Crystals of space group I-4m2 that contain arsenic: calculated shear modulus and lattice parameter c

This memo reports the shear modulus and lattice parameter c of 6 crystals of space group I-4m2 that contain arsenic. All values were calculated with LDA using Quantum ESPRESSO 7.5.

| crystal | shear modulus (GPa) | c (Å) |
|---|---|---|
| Ga3As2P | 48.7 | 16.5724 |
| Al2InAs3 | 36.1 | 17.2618 |
| Al3AsP2 | 45.3 | 16.4868 |
| In3As2P | 29.4 | 17.8432 |
| In3AsP2 | 31.9 | 17.6590 |
| Al3As2P | 43.3 | 16.6748 |

At 17.8432 Å, the lattice parameter c of In3As2P is the largest in this set. That of Al3AsP2, at 16.4868 Å, is the smallest. The data indicate that lattice parameter c and shear modulus tend to move in opposite directions. A larger lattice parameter c is mostly accompanied by a lower shear modulus. One exception is Ga3As2P, compared with Al3AsP2. Although the lattice parameter c of Ga3As2P is larger (16.5724 Å against 16.4868 Å), its shear modulus (48.7 GPa) is higher than that of Al3AsP2 (45.3 GPa).